Fermi velocity and density of states near the Fermi level of crystals of two elements

This table contains 8 crystals of two elements. Their Fermi velocity and density of states near the Fermi level were not taken from experiment but calculated with RPBE in PySCF 2.15.1. The geometries are those obtained from an earlier relaxation with PBE. The mean atomic mass listed in the table follows from the formula of each crystal rather than from the computed results.

| crystal | structure | mean Fermi velocity (×10⁵ m/s) | DOS within 0.2 eV of the Fermi level (states/eV per atom) | mean atomic mass (u) |
|---|---|---|---|---|
| TaAl3 | I4/mmm | 3.490 | 0.167 | 65 |
| TaC | P6_3/mmc | 6.055 | 0.448 | 96 |
| LaTe | rock salt | 8.112 | 0.591 | 133 |
| NbW | CsCl type | 7.925 | 0.613 | 138 |
| CrB2 | P6/mmm | 3.064 | 0.643 | 25 |
| FeNi3 | Cu3Au type | 3.447 | 0.710 | 58 |
| FeCo3 | Cu3Au type | 3.689 | 0.931 | 58 |
| FePt3 | Cu3Au type | 3.549 | 0.942 | 160 |

In general, a higher Fermi velocity goes with a higher mean atomic mass in this table, although the relation does not hold for every pair. Against this tendency, the mean atomic mass of TaC (96 u) is lower than that of FePt3 (160 u), even though the Fermi velocity of TaC (6.055 ×10⁵ m/s) is higher than that of FePt3 (3.549 ×10⁵ m/s).